# Minimum optical phonon frequency and shear modulus of crystals that contain carbon

Here we compare 6 crystals that contain carbon by their minimum optical phonon frequency and shear modulus. All values come from calculations with PBE+D3 in CP2K.

<table>
<tr><th>crystal</th><th>structure</th><th>min. optical phonon at Γ (cm⁻¹)</th><th>shear modulus (GPa)</th></tr>
<tr><td>SiSnC2</td><td>R3m</td><td>125</td><td>94.7</td></tr>
<tr><td>SiSnC2</td><td>P6_3mc</td><td>85</td><td>122.5</td></tr>
<tr><td>ZnSnSeC</td><td>I2_12_12_1</td><td>74</td><td>37.1</td></tr>
<tr><td>GeSn3C2</td><td>Imm2</td><td>61</td><td>55.0</td></tr>
<tr><td>RbC8</td><td>P6/mmm</td><td>53</td><td>67.3</td></tr>
<tr><td>GePb3C2</td><td>Imm2</td><td>44</td><td>31.4</td></tr>
</table>

The lowest minimum optical phonon frequency belongs to GePb3C2 (44 cm⁻¹), the highest minimum optical phonon frequency to SiSnC2 (R3m) (125 cm⁻¹). In most cases, a crystal with a higher minimum optical phonon frequency also shows a higher shear modulus. ZnSnSeC runs against this tendency: its minimum optical phonon frequency is higher than that of RbC8 (74 cm⁻¹ against 53 cm⁻¹), yet its shear modulus is lower (37.1 GPa against 67.3 GPa).